# Crystals of four elements: volume per atom and density

This table holds calculated values for 11 crystals of four elements. It gives their volume per atom and density. PBEsol in VASP was used. Note on the mean atomic mass: it is taken from the formula. It was not calculated.

| crystal | structure | mean atomic mass (u) | volume per atom (Å³) | density (g/cm³) |
|---|---|---|---|---|
| CrCdTeSe | R3m | 92.74 | 27.98 | 5.504 |
| Ta2WMoN4 | Pmm2 | 87.21 | 10.33 | 14.021 |
| Ba2HfPbO6 | P4/mmm | 75.63 | 14.99 | 8.377 |
| Ba3TaNbO8 | R3m | 62.60 | 17.26 | 6.022 |
| NbMoSiC | P3m1 | 57.24 | 12.95 | 7.337 |
| Zr4HfVN6 | Pm | 56.53 | 11.24 | 8.355 |
| Sr2TiSnS6 | P-3m1 | 53.42 | 22.28 | 3.981 |
| LaAl2BiO6 | R32 | 49.78 | 10.76 | 7.681 |
| BaCaNb2O6 | P4/mmm | 45.92 | 13.10 | 5.821 |
| HfTiGe2O8 | P-1 | 41.63 | 10.37 | 6.667 |
| Li3La2YO6 | C2/m | 40.30 | 16.57 | 4.038 |

The volume per atom ranges from 10.33 Å³ for Ta2WMoN4 to 27.98 Å³ for CrCdTeSe. The volume per atom and the density tend to move in opposite directions. A larger volume per atom mostly goes with a lower density. Ba2HfPbO6 is an exception. Its volume per atom is larger than that of HfTiGe2O8 (14.99 Å³ against 10.37 Å³). But its density is higher: 8.377 g/cm³ against 6.667 g/cm³. Ba2HfPbO6 is denser than HfTiGe2O8 because its atoms are heavier on average. The mean atomic masses are 75.63 u and 41.63 u. This outweighs the larger volume per atom of Ba2HfPbO6. The volume per atom of Ta2WMoN4 is 10.33 Å³, that of HfTiGe2O8 is 10.37 Å³. These are almost equal. The density, however, is 14.021 g/cm³ for Ta2WMoN4 and 6.667 g/cm³ for HfTiGe2O8.